**Project table of crystals that contain indium with densities of states near the Fermi level**

This table holds the densities of states near the Fermi level for 8 crystals that contain indium. None of it is measured: the numbers were computed with r2SCAN, using VASP. The crystal structures were relaxed beforehand with PBEsol, not with the method used for these values. No calculation is needed for the mean atomic mass: it follows from the chemical formula.

| crystal | DOS within 0.2 eV of the Fermi level (states/eV per atom) | mean atomic mass (u) |
|---|---|---|
| InCu (R-3m) | 0.35 | 89 |
| InAuO (P4/mmm) | 0.32 | 109 |
| In3SbPN (P3m1) | 0.17 | 85 |
| GaIn2Te2Se (P3m1) | 0.37 | 106 |
| AlIn3AsN3 (P3m1) | 0.13 | 61 |
| Zr2AlInN4 (Cmmm) | 0.25 | 48 |
| In2Ag2Au (Aea2) | 0.40 | 128 |
| In2AsF (P4/nmm) | 0.24 | 81 |

The density of states near the Fermi level ranges from 0.13 states/eV per atom for AlIn3AsN3 up to 0.40 states/eV per atom for In2Ag2Au. The mean atomic mass and the density of states near the Fermi level mostly rise together here, with a few crystals out of step. Take In3SbPN (mean atomic mass 85 u, density of states near the Fermi level 0.17 states/eV per atom) and Zr2AlInN4 (mean atomic mass 48 u, density of states near the Fermi level 0.25 states/eV per atom). The first has the higher mean atomic mass, but its density of states near the Fermi level is lower, which goes against the trend. The 3 crystals that contain nitrogen have a mean density of states near the Fermi level of 0.18 states/eV per atom. The others average 0.34 states/eV per atom.